Values of elastic constant C11, density and elastic constant C13 for 12 crystals of space group R3m that contain nitrogen follow. They were calculated with PET-OMat-S in UPET.

| crystal | C11 (GPa) | density (g/cm³) | C13 (GPa) |
|---|---|---|---|
| GaB3SbN3 | 265 | 3.57 | 47 |
| MgGeN2 | 239 | 4.21 | 49 |
| Ga4InSb3N2 | 52 | 5.65 | 38 |
| Y2ScInN4 | 312 | 6.06 | 81 |
| Ga3In2N5 | 255 | 6.28 | 70 |
| ZrCrCN | 426 | 6.52 | 142 |
| HfTi4V2N7 | 438 | 6.98 | 183 |
| TiMoCN | 469 | 6.99 | 183 |
| ZrTiNb2N4 | 391 | 7.21 | 219 |
| HfTiN2 | 309 | 7.83 | 122 |
| Mo3N2 | 415 | 9.29 | 252 |
| HfWCN | 491 | 14.39 | 197 |

The density ranges from 3.57 g/cm³ for GaB3SbN3 to 14.39 g/cm³ for HfWCN. Crystals with a higher elastic constant C13 mostly have a higher density. Compared with HfTiN2, HfTi4V2N7 has the higher elastic constant C13 (183 GPa against 122 GPa), yet its density of 6.98 g/cm³ is lower than the 7.83 g/cm³ of HfTiN2. The 3 crystals that contain hafnium have a mean density of 9.73 g/cm³, the others one of 6.20 g/cm³. Whether all of these crystals can be made does not follow from the calculations. Some are known only on paper.